Calculated values of densities for 10 crystals of space group P4mm follow. Method: PBE, program: VASP. Mean atomic mass comes from the formula, not from the calculations.

```json
[
  {"crystal": "YTl4", "density (g/cm³)": 9.10, "mean atomic mass (u)": 181.29},
  {"crystal": "Bi3Te2S", "density (g/cm³)": 5.79, "mean atomic mass (u)": 152.37},
  {"crystal": "SiBi2Te5", "density (g/cm³)": 5.06, "mean atomic mass (u)": 135.51},
  {"crystal": "Ga2PdTe2", "density (g/cm³)": 5.48, "mean atomic mass (u)": 100.21},
  {"crystal": "RbVSe3", "density (g/cm³)": 4.28, "mean atomic mass (u)": 74.66},
  {"crystal": "Al2As5", "density (g/cm³)": 4.93, "mean atomic mass (u)": 61.22},
  {"crystal": "Be2Cd2S", "density (g/cm³)": 4.13, "mean atomic mass (u)": 54.98},
  {"crystal": "TiH3Br", "density (g/cm³)": 3.61, "mean atomic mass (u)": 26.16},
  {"crystal": "Al3BN2", "density (g/cm³)": 2.05, "mean atomic mass (u)": 19.96},
  {"crystal": "Be6N", "density (g/cm³)": 1.40, "mean atomic mass (u)": 9.73}
]
```

YTl4 has the highest density in the table, 9.10 g/cm³, and Be6N the lowest, 1.40 g/cm³. Crystals with a higher mean atomic mass mostly have a higher density as well. SiBi2Te5 and Ga2PdTe2 go against this: SiBi2Te5 has the higher mean atomic mass (135.51 u against 100.21 u), yet its density is lower, 5.06 g/cm³ against 5.48 g/cm³. The heavier atoms of SiBi2Te5 do not make it denser than Ga2PdTe2. Each atom in SiBi2Te5 occupies 44.5 Å³, against 30.4 Å³ in Ga2PdTe2, and density is mean atomic mass over volume per atom.